Sheets that contain lead, with energy above the bulk and band gap

Calculated energy above the bulk and band gap are tabulated for 8 sheets that contain lead. Calculations were done with PBE+D3(BJ) in VASP 6.6.1.

```
crystal             form  energy above the bulk (J/m²)  band gap (eV)
ZrPbS2F2    single layer                           0.7           2.00
TiPbCl6         2 layers                           0.2           1.97
SnPb3O4         2 layers                           0.5           1.59
ZnPbTeSe        4 layers                           0.3           0.53
HgPbTeSe    single layer                           0.3           0.36
ZrPbPBr         2 layers                           0.4           0.00
HfPbPN      single layer                           0.7           0.00
Tl2GePbTe2  single layer                           0.4           0.00
```

Knowing the energy above the bulk of a crystal here says little about its band gap. A mean band gap of 0.30 eV is found for the 3 crystals that contain tellurium, against 1.11 eV for the rest.